## Net spin moments per atom of crystals that contain iron

For 10 crystals that contain iron, we calculate the net spin moments per atom with PBE, running the calculations in FLEUR, and collect the results in the table below. The structures come from an earlier relaxation with PBEsol. The mean atomic mass is simple arithmetic on the formula, not an output of the calculations.

| crystal | structure | mean atomic mass (u) | net moment per atom (μB) |
|---|---|---|---|
| ScFe2 | cubic Laves | 52.22 | 0.86 |
| AlFeCo2 | Cmmm | 50.17 | 1.24 |
| FePdSn4 | I422 | 106.18 | 0.19 |
| MnFeCo2Ni2Pd2 | Pmmm | 69.86 | 1.39 |
| MnGaFeCo | F-43m | 59.86 | 0.76 |
| Sr2FeCuO6 | Fm-3m | 39.06 | 0.34 |
| LuFe2 | cubic Laves | 95.55 | 0.95 |
| Fe3RuPb4 | R3 | 137.18 | 0.90 |
| Ti2FeCo | P4/mmm | 52.63 | 0.21 |
| MnFe3Pd2Pt2 | Pmmm | 103.18 | 1.65 |

We find no obvious pattern linking the mean atomic mass to the net spin moment per atom across the table. The mean atomic mass barely separates ScFe2 (52.22 u) from Ti2FeCo (52.63 u). The net spin moment per atom does, with 0.86 μB against 0.21 μB. Among the crystals, 3 contain manganese. Their mean net spin moment per atom is 1.27 μB, against 0.67 μB for all the others. No crystal here has a net spin moment per atom above that of MnFe3Pd2Pt2, 1.65 μB, and none falls below that of FePdSn4, 0.19 μB.